### Calculated formation energy, electron mean free path at 300 K and product of resistivity and mean free path of crystals of space group P4/mmm

Below are 9 crystals of space group P4/mmm with their formation energy, electron mean free path at 300 K and product of resistivity and mean free path. All values are calculated, with r2SCAN in the unnamed code.

```
crystal	formation energy (eV/atom)	electron mean free path at 300 K (nm)	resistivity × mean free path (×10⁻¹⁶ Ω m²)
InAuPd2	-0.481	24.61	24.4
SrCuO2	-1.926	20.48	20.5
In4NiCu	-0.138	19.35	10.0
In4AgAu	-0.183	13.59	11.2
Ta2VMo3	-0.150	12.07	6.9
TiAl2Ni	-0.585	11.24	13.4
TaAu3	-0.077	8.58	9.0
Y3Zn2Pd	-0.580	4.37	15.1
Y3Zn2Cu	-0.345	2.93	14.0
```

In this table the highest formation energy belongs to TaAu3, with -0.077 eV/atom, and the lowest formation energy to SrCuO2, with -1.926 eV/atom. I find that a larger product of resistivity and mean free path usually goes with a lower formation energy here. The tendency does not hold for InAuPd2 and TiAl2Ni. The product of resistivity and mean free path of InAuPd2 is larger (24.4 ×10⁻¹⁶ Ω m² against 13.4 ×10⁻¹⁶ Ω m²), but its formation energy (-0.481 eV/atom) is higher than that of TiAl2Ni (-0.585 eV/atom).